We calculated the band gaps of 17 crystals that contain silicon with HSE06@PBE, using GPAW. The values are collected below. All calculations start from structures relaxed with PBEsol. The mean atomic mass is not a calculated result. It follows from the formula.

```
crystal            mean atomic mass (u)  band gap (eV)
HfCd2SiO6 (Cm)                       53            3.6
Si2GeN4 (R3m)                        26            3.9
SiC2N4 (I-42d)                       15            4.1
Si3Ge2SnN8 (C2/m)                    33            2.5
SiGeSnSe6 (P2)                       77            1.1
NaSi (C2/c)                          26            1.7
Si7Sn5 (Cm)                          66            0.7
ZrSiGe2O8 (C2)                       33            6.3
Al2SiO5 (P-1)                        20            7.6
SiGeSnO6 (P2)                        35            4.8
SiGe7 (P3m1)                         67            0.6
BaSi2 (Pnma)                         64            1.2
SiSn3O8 (P2)                         43            3.5
Ca2SiO4 (Pnma)                       25            6.0
Si2Ge (P3m1)                         43            1.1
ZnSiO3 (Ibam)                        28            5.4
SiO2 (P6_322)                        20            7.3
```

- The band gap is largest for Al2SiO5 and smallest for SiGe7, with values of 7.6 eV and 0.6 eV.
- The mean atomic mass mostly runs against the band gap. A crystal whose band gap is larger usually has a lower mean atomic mass.
- An exception appears with SiGeSnO6, whose band gap of 4.8 eV exceeds that of NaSi (1.7 eV). Its mean atomic mass, 35 u, is nevertheless higher than that of NaSi, 26 u.
- Among the 8 crystals that contain oxygen, the band gap averages 5.6 eV. The other crystals average 1.9 eV.